# Minimum optical phonon frequency and elastic constant C33 of crystals that contain phosphorus

The numbers below are calculated, not measured. They give minimum optical phonon frequency and elastic constant C33 for 9 crystals that contain phosphorus, from PBE runs in the unnamed plane-wave code.

```
crystal   structure  min. optical phonon at Γ (cm⁻¹)  C33 (GPa)
Cs4PBr         R-3m                            29.65       10.6
KBa4P3O      I4/mcm                            53.73       64.6
Li2AuP     P6_3/mmc                            30.85       89.1
InP        wurtzite                            52.04      119.2
GaIn5P6        P31m                            54.80      126.5
Al2In3P5        R3m                            42.32      133.7
Ga2AsP          R3m                            69.25      145.7
AlP        wurtzite                           105.08      168.3
Hf2Sn2PI       P4mm                            54.43      188.4
```

Of all these crystals, AlP has the highest minimum optical phonon frequency and Cs4PBr the lowest. The values are 105.08 cm⁻¹ and 29.65 cm⁻¹. If you sort by elastic constant C33, the minimum optical phonon frequency mostly rises along with it. A higher elastic constant C33 tends to mean a higher minimum optical phonon frequency. Compare Al2In3P5 with KBa4P3O. Al2In3P5 has a higher elastic constant C33 (133.7 GPa against 64.6 GPa). Its minimum optical phonon frequency, though, is lower: 42.32 cm⁻¹ against 53.73 cm⁻¹. Hf2Sn2PI and Ga2AsP are another exception. Hf2Sn2PI has the higher elastic constant C33, 188.4 GPa against 145.7 GPa. Still, its minimum optical phonon frequency is lower, 54.43 cm⁻¹ against 69.25 cm⁻¹.